We calculated the energy above the bulk, mean nearest-neighbour distance and layer spacing of 16 sheets that contain molybdenum with PET-MAD-S 1.6+D3(BJ), using UPET. The table collects the results.

| crystal | form | energy above the bulk (J/m²) | mean nearest-neighbour distance (Å) | layer spacing (Å) |
|---|---|---|---|---|
| NbReMoS6 | 3 layers | 0.495 | 2.402 | 6.1144 |
| Mo4Se5S3 | 2 layers | 0.447 | 2.453 | 6.4938 |
| NbReMo2S8 | 2 layers | 0.498 | 2.400 | 6.1233 |
| Mo2TeSe3 | 2 layers | 0.451 | 2.555 | 6.7288 |
| W3MoS8 | 2 layers | 0.537 | 2.406 | 6.1396 |
| WMoSe3S | 2 layers | 0.453 | 2.464 | 6.5221 |
| Mo2SeS3 | 3 layers | 0.465 | 2.422 | 6.3032 |
| MoTeSe | 3 layers | 0.462 | 2.599 | 6.8020 |
| TiMo3Se2S6 | 2 layers | 0.461 | 2.424 | 6.2210 |
| WMo2S6 | 2 layers | 0.528 | 2.404 | 6.1346 |
| WMoSe4 | 4 layers | 0.481 | 2.522 | 6.5939 |
| MoSe2 | 5 layers | 0.452 | 2.525 | 6.5694 |
| WMoS4 | 4 layers | 0.518 | 2.403 | 6.1451 |
| W2MoS6 | 2 layers | 0.531 | 2.405 | 6.1388 |
| WMoTeSe3 | 2 layers | 0.446 | 2.550 | 6.7396 |
| MoSeS | 5 layers | 0.477 | 2.447 | 6.3586 |

Crystals with a larger layer spacing mostly have a larger mean nearest-neighbour distance too. Compare WMoS4 and W2MoS6. The layer spacing of WMoS4 is larger, 6.1451 Å against 6.1388 Å, but its mean nearest-neighbour distance is smaller: 2.403 Å against 2.405 Å.